## Computed effective hole mass, effective electron mass, mean nearest-neighbour distance and band gap of crystals of space group Pbam

We calculated the effective hole mass, effective electron mass, mean nearest-neighbour distance and band gap of 6 crystals of space group Pbam with PBE, using VASP, and the results are collected in the table.

```
crystal	hole mass (mₑ)	electron mass (mₑ)	mean nearest-neighbour distance (Å)	band gap (eV)
Sr2ZrO4	1.41	0.72	2.2355	3.5
Ca2HfO4	1.51	0.66	2.1754	3.9
Ba2SnO4	1.65	0.39	2.2805	2.0
Ca2PbO4	1.89	0.38	2.2506	1.5
Ca2GeO4	1.97	0.39	2.0550	2.7
Na2NiCl4	2.32	2.62	2.5232	1.1
```

If we compare the mean nearest-neighbour distance with the band gap, the one generally rises as the other falls, though not in every case. Sr2ZrO4 does not fit this tendency: its mean nearest-neighbour distance is larger than that of Ca2GeO4 (2.2355 Å against 2.0550 Å), yet its band gap is larger (3.5 eV against 2.7 eV). Sr2ZrO4 and Ca2PbO4 have nearly the same mean nearest-neighbour distance, 2.2355 Å and 2.2506 Å, yet their band gaps differ clearly: 3.5 eV against 1.5 eV.